Each row of the table is one of 6 crystals of space group P2/m that contain oxygen, and the columns give the lattice parameter b, volume per atom, formation energy and lattice parameter c. These values were obtained by calculation with SevenNet-0+D3(BJ) in SevenNet 0.13.0.

<table>
<tr><th>crystal</th><th>b (Å)</th><th>volume per atom (Å³)</th><th>formation energy (eV/atom)</th><th>c (Å)</th></tr>
<tr><td>Nb2O5</td><td>3.89</td><td>14.26</td><td>−2.518</td><td>6.809</td></tr>
<tr><td>BaSrTl4O4</td><td>3.68</td><td>22.13</td><td>−1.495</td><td>9.514</td></tr>
<tr><td>CaCdH4O4</td><td>3.58</td><td>10.32</td><td>−1.562</td><td>6.157</td></tr>
<tr><td>AlInCu2O4</td><td>3.06</td><td>11.94</td><td>−1.585</td><td>6.014</td></tr>
<tr><td>Mg4ZnCdO6</td><td>3.05</td><td>10.14</td><td>−2.291</td><td>7.525</td></tr>
<tr><td>MgZn2O3</td><td>3.03</td><td>9.76</td><td>−1.889</td><td>7.399</td></tr>
</table>

Of all the crystals listed, Nb2O5 has the largest lattice parameter b and MgZn2O3 the smallest lattice parameter b, with 3.89 Å and 3.03 Å. Sort the rows by volume per atom and the lattice parameter b mostly climbs along with it, so a larger volume per atom usually means a larger lattice parameter b. Not every pair follows this rule. BaSrTl4O4 has a larger volume per atom than Nb2O5 (22.13 Å³ against 14.26 Å³), yet its lattice parameter b is smaller: 3.68 Å against 3.89 Å.